**Band gap and mean nearest-neighbour distance across crystals that contain lead**

We ran PBE+D3(BJ) calculations in VASP 6.6.1 on 11 crystals that contain lead, and what you see in the table are the resulting band gap and mean nearest-neighbour distance. The mean atomic mass column is just worked out from the formula of each crystal.

```
crystal     structure  band gap (eV)  mean atomic mass (u)  mean nearest-neighbour distance (Å)
MgPbBr2Cl2         Cm          3.117                 77.04                               2.6462
Mg2PbI6           R3m          2.456                113.02                               3.0269
PbI2             R-3m          2.197                153.67                               3.2395
TiPb9O11           P4          1.715                 99.46                               2.2096
CsPbBr2Cl      P4/mmm          1.534                107.07                               3.1403
CsPbI2Cl       P4/mmm          1.392                125.87                               3.2372
SnPbAsP           R3m          0.517                107.95                               2.5929
TiPbN2           P3m1          0.406                 70.77                               2.0146
AuPb2          I4/mcm          0.000                203.79                               3.0236
Sr2CaPbO       P4/mmm          0.000                 87.70                               2.7117
CdAg2Pb         F-43m          0.000                133.84                               3.0189
```

So here the band gap doesn't follow the mean nearest-neighbour distance in any obvious way. For Mg2PbI6 and AuPb2 the mean nearest-neighbour distance hardly differs (3.0269 Å and 3.0236 Å), while the band gap clearly does (2.456 eV and 0.000 eV). The 3 crystals that contain iodine have a mean band gap of 2.015 eV, and the rest have one of 0.911 eV.